Calculations with AM05 in VASP were carried out for 6 point defects in crystals that contain oxygen, and the resulting maximum gap near the Fermi level and maximum atomic spin moment are tabulated below. Prior to these calculations, the structures had been relaxed with LDA.

| crystal | crystal structure | defect | max. gap near the Fermi level (eV) | max. spin moment of an atom (μB) |
|---|---|---|---|---|
| NaLiNb2O6 | R3 | Nb interstitial, cell of 41 atoms | 2.1 | 0.474 |
| Ba3TiO5 | I4/mcm | Ti vacancy, cell of 35 atoms | 3.0 | 0.534 |
| Ta2O5 | Cmmm | 10% N | 1.3 | 0.445 |
| BaSrTi2O6 | Cm | Ti vacancy (site 1 of 2), cell of 29 atoms | 1.7 | 0.634 |
| SrO | rock salt | N-doped, cell of 32 atoms | 2.3 | 0.513 |
| Al3GaO6 | R3 | Sn-doped, cell of 40 atoms | 3.6 | 0.338 |

The maximum gap near the Fermi level and the maximum atomic spin moment do not appear to be related in any clear way here. The largest maximum atomic spin moment in the table is found for the Ti vacancy in BaSrTi2O6 (0.634 μB), the smallest for Sn-doped Al3GaO6 (0.338 μB).